Computed values of mean nearest-neighbour distance, maximum zone-centre phonon frequency without LO shift and minimum optical phonon frequency for crystals that contain zinc

The table below contains 7 crystals that contain zinc, together with their mean nearest-neighbour distance, maximum zone-centre phonon frequency without LO shift and minimum optical phonon frequency as calculated in UPET with PET-OMAD-S.

```
crystal    structure  mean nearest-neighbour distance (Å)  max. phonon at Γ, no LO shift (cm⁻¹)  min. optical phonon at Γ (cm⁻¹)
ZnHg2SeS2      I-4m2                                2.463                                277.08                               18
ZnPb5SeS5         P2                                2.654                                255.22                              -28
ZnF2        P4_2/mnm                                2.027                                501.58                              -42
ZnSnAsP           Cc                                2.421                                329.46                               66
ZnCO3           R-3c                                1.453                               1392.04                              142
MgZnBeTe3       P3m1                                2.556                                466.15                               35
LiZnPd2      Heusler                                2.576                                398.44                              151
```

Crystals with a larger mean nearest-neighbour distance tend to have a lower maximum zone-centre phonon frequency without LO shift. One exception concerns MgZnBeTe3 and ZnSnAsP. The mean nearest-neighbour distance is larger for MgZnBeTe3 (2.556 Å) than for ZnSnAsP (2.421 Å), while the maximum zone-centre phonon frequency without LO shift of MgZnBeTe3, at 466.15 cm⁻¹, is higher than that of ZnSnAsP, at 329.46 cm⁻¹. The largest mean nearest-neighbour distance in the table belongs to ZnPb5SeS5, at 2.654 Å, and the smallest to ZnCO3, at 1.453 Å. Negative values in the phonon table are to be read as imaginary frequencies. Where one occurs, the structure in this form is not stable.